# Results for the density of states near the Fermi level and net spin moment per atom of films with (110) faces

Using VASP 6.6.1 and PBEsol, we determined the density of states near the Fermi level and net spin moment per atom of 10 films with (110) faces. The table summarizes these results. Structural relaxation had been performed beforehand with PBE.

```
crystal,crystal structure,film,DOS within 0.2 eV of the Fermi level (states/eV per atom),net moment per atom (μB)
FeCo(110),CsCl type,8.0 Å,0.7,2.3
Fe3Co2(110),–,"10 Å, Co at the surface",1.0,2.2
Fe3Si(110),Fm-3m,5.9 Å,1.0,1.6
FeRu(110),CsCl type,10.5 Å,1.5,1.5
FeMo(110),–,"9 Å, Fe at the surface",1.1,1.3
CoAu(110),P4/mmm,9.8 Å,1.5,0.9
CrAu4(110),I4/m,13.8 Å,0.5,0.8
Li3Al2Fe3(110),–,"8 Å, Li at the surface",0.8,0.8
Ni2AuIr(110),Pmmm,6.5 Å,1.6,0.4
TiCo(110),CsCl type,12.7 Å,0.9,0.2
```

The extremes of the net spin moment per atom were 2.3 μB for FeCo(110) and 0.2 μB for TiCo(110). Within this set of crystals, the net spin moment per atom showed no clear dependence on the density of states near the Fermi level. Grouping the crystals showed a mean net spin moment per atom of 1.6 μB for the 6 that contain iron, against 0.6 μB for all others.